# The density and Young's modulus of crystals that contain tin

Here we look at 9 crystals that contain tin. For each one, the table gives the density and Young's modulus as calculated with PBEsol using CP2K.

```
crystal           structure  density (g/cm³)  Young's modulus (GPa)
Si4GeSn3                 Pm            4.277                  92.57
SnTe                    R3m            6.283                  71.90
PdSnBr6                 R-3            5.124                  28.71
AuPdSn8                C222            8.120                  55.95
SiSn                  P-3m1            4.430                  50.04
RhSn2              fluorite            8.427                  76.58
Zn2GeSnO6                R3            6.362                 127.46
SnPbO3     cubic perovskite            8.760                 207.49
AuSn                   R-3m           11.306                  41.35
```

A quick scan shows that the density ranges from 4.277 g/cm³ for Si4GeSn3 up to 11.306 g/cm³ for AuSn. Within this table, knowing the Young's modulus of a crystal does not help to predict its density in any clear way.